This section treats 6 crystals of space group Pmm2. The table gives their bulk modulus, transverse speed of sound, Young's modulus and volume per atom, each computed with rigid-ion Morse in LAMMPS 22 Jul 2025. Whether every crystal considered here can be made lies beyond what such calculations show. A few exist only on paper.

```
crystal	bulk modulus (GPa)	transverse speed of sound (km/s)	Young's modulus (GPa)	volume per atom (Å³)
TiSi2Ge4SnO16	269	4.95	350.0	9.6
Zr4Ti3SnO16	243	4.68	291.6	11.9
Zr4TiSn3O16	240	4.45	296.9	12.2
BaCaZr2O6	170	4.23	237.0	14.5
Ca2ZrSnO6	150	4.00	193.4	13.6
BaSrZrSnO6	166	3.94	242.6	14.2
```

On the whole, the bulk modulus grows with the transverse speed of sound, although the trend admits exceptions. Compare Ca2ZrSnO6 with BaSrZrSnO6. The transverse speed of sound of Ca2ZrSnO6 is higher (4.00 km/s against 3.94 km/s), while its bulk modulus is lower (150 GPa against 166 GPa). The mean bulk modulus is 251 GPa among the 3 crystals that contain titanium and 162 GPa among the others.